For 11 crystals that contain platinum, we calculated the longitudinal speed of sound, electron mean free path at 300 K and bulk modulus with r2SCAN, using the unnamed code. The results are collected in the table below.

```
crystal      structure  longitudinal speed of sound (km/s)  electron mean free path at 300 K (nm)  bulk modulus (GPa)
InPt3       Cu3Au type                                4.18                                   5.66              219.45
AlAgPtRu         F-43m                                4.79                                   4.44              199.89
GaAgPtRu         F-43m                                4.45                                   4.93              198.52
YPt3        Cu3Au type                                4.22                                  11.41              185.53
NiPtSi2         Pmn2_1                                5.57                                   9.90              182.71
LaPt2      cubic Laves                                4.06                                  10.02              156.43
PtSb         NiAs type                                3.82                                   6.58              137.69
Ag3Pt       Cu3Au type                                3.78                                  42.73              136.48
CuAgPt    half-Heusler                                3.75                                  25.16              136.37
PtGe2             Pnnm                                4.43                                   6.82              128.02
PtSn2         fluorite                                3.69                                  14.17              106.69
```

- As a rule, though not without exceptions, the crystals with the longer electron mean free paths at 300 K show the lower longitudinal speeds of sound.
- An example that departs from the trend is YPt3. Its electron mean free path at 300 K of 11.41 nm lies above the 6.58 nm of PtSb, yet its longitudinal speed of sound is higher: 4.22 km/s against 3.82 km/s.
- Among these crystals, Ag3Pt has the longest electron mean free path at 300 K, 42.73 nm, and AlAgPtRu the shortest, 4.44 nm.
- The 4 crystals that contain silver have a mean electron mean free path at 300 K of 19.31 nm, the others one of 9.22 nm.